**Computed minimum direct gap, mean nearest-neighbour distance, ionisation energy and surface energy for films that contain tellurium**

For 21 films that contain tellurium I calculated minimum direct gap, mean nearest-neighbour distance, ionisation energy and surface energy with PBE. The runs were done in the unnamed code, and the results are in the table.

```
crystal               crystal structure    film  minimum direct gap (eV)  mean nearest-neighbour distance (Å)  ionisation energy (eV)  surface energy (J/m²)
Rb2NiTe2(010)                      Immm   8.2 Å                      0.8                                 2.91                   3.488                   0.28
Al2TeC(11-20)                       R3m   5.4 Å                      0.2                                 2.10                   4.355                   0.67
SnPb4Te2Se3(11-20)                  R3m   6.7 Å                      0.7                                 2.84                   4.574                   0.35
CdPbTe2(10-10)                     R-3m   5.2 Å                      0.7                                 2.91                   4.639                   0.20
SnPb2Te2Se(10-10)                 P-3m1   7.8 Å                      0.8                                 2.98                   4.726                   0.28
CdSnTe3(11-20)                      R3m   8.9 Å                      0.9                                 2.87                   4.792                  −0.01
Pb4TeSeS2(11-20)                    R3m   4.4 Å                      1.6                                 2.80                   4.829                   0.16
HgTe(10-10)                      P3_221  17.8 Å                      0.8                                 2.73                   4.996                   0.17
Pt3Te4Se2(010)                       Cm   4.0 Å                      0.8                                 2.50                   5.048                   0.34
ZnCdHgTe3(010)                     Imm2  11.4 Å                      0.9                                 2.74                   5.074                   0.18
Hg5Te3Se2(11-20)                    R3m   9.2 Å                      0.7                                 2.71                   5.117                   0.08
MgHgTeSe(11-20)                     R3m  13.5 Å                      1.0                                 2.67                   5.267                   0.19
ZnCd4Te5(100)                      Imm2   6.9 Å                      1.5                                 2.75                   5.283                   0.22
Hg3TeS2(11-20)                     P3m1   8.8 Å                      0.7                                 2.56                   5.340                   0.06
MgZn2Te3(11-20)                    P3m1   6.7 Å                      2.0                                 2.65                   5.387                   0.27
ZnCdTeSe(11-20)                     R3m   6.6 Å                      1.5                                 2.54                   5.460                   0.27
BeCdTeSe(11-20)                    P3m1  12.5 Å                      1.6                                 2.37                   5.468                   0.20
Zn2Hg2TeSe2S(11-20)                 R3m   8.6 Å                      1.0                                 2.48                   5.509                   0.07
MgTe(10-10)                   NiAs type   7.3 Å                      1.9                                 2.94                   5.636                   0.36
Zn3Cd3TeSe3S2(10-10)               P31m   6.3 Å                      2.0                                 2.42                   5.781                   0.27
Mg4TeSe3(11-20)                     R3m   4.3 Å                      3.0                                 2.54                   6.138                   0.32
```

Ionisation energy ranges from 3.488 eV for Rb2NiTe2(010) to 6.138 eV for Mg4TeSe3(11-20). Ionisation energy tends to follow minimum direct gap: the entries with a larger minimum direct gap mostly show a higher ionisation energy. The tendency breaks for CdSnTe3(11-20) and Hg3TeS2(11-20). Although the minimum direct gap of CdSnTe3(11-20) (0.9 eV) is larger than that of Hg3TeS2(11-20) (0.7 eV), the ionisation energy of CdSnTe3(11-20) (4.792 eV) is lower than that of Hg3TeS2(11-20) (5.340 eV). For the 4 entries that contain magnesium, the average ionisation energy comes to 5.607 eV, and for the remainder to 4.969 eV.